The table below lists the lattice parameter b, lattice parameter a and formation energy of 12 crystals of space group Pm that contain germanium, all calculated with RPBE in SIESTA.

| crystal | b (Å) | a (Å) | formation energy (eV/atom) |
|---|---|---|---|
| Co2Pd2Si3Ge | 3.28 | 5.4773 | -0.414 |
| ZrTaSiGe | 3.89 | 5.2713 | -0.472 |
| Co2Pt2Si3Ge | 3.42 | 5.4197 | -0.494 |
| Pt4Si3Ge | 3.67 | 5.7612 | -0.570 |
| ZrVSiGe | 3.80 | 5.2149 | -0.435 |
| ZrHfSiGe | 3.90 | 5.3829 | -0.747 |
| ZrTiSiGe | 3.81 | 5.2896 | -0.703 |
| Ru4Si3Ge | 3.01 | 5.8743 | -0.412 |
| CoNiSiGe | 3.28 | 5.3746 | -0.288 |
| Mg3In3Ge2 | 4.32 | 6.3070 | -0.037 |
| Ni4Si3Ge | 3.27 | 5.4102 | -0.377 |
| Mg3In3SiGe | 4.38 | 6.8662 | 0.041 |

A first guess might be that lattice parameter a and lattice parameter b go together, but in this table they show no clear relation. A quick scan shows that the lattice parameter b ranges from 3.01 Å for Ru4Si3Ge up to 4.38 Å for Mg3In3SiGe.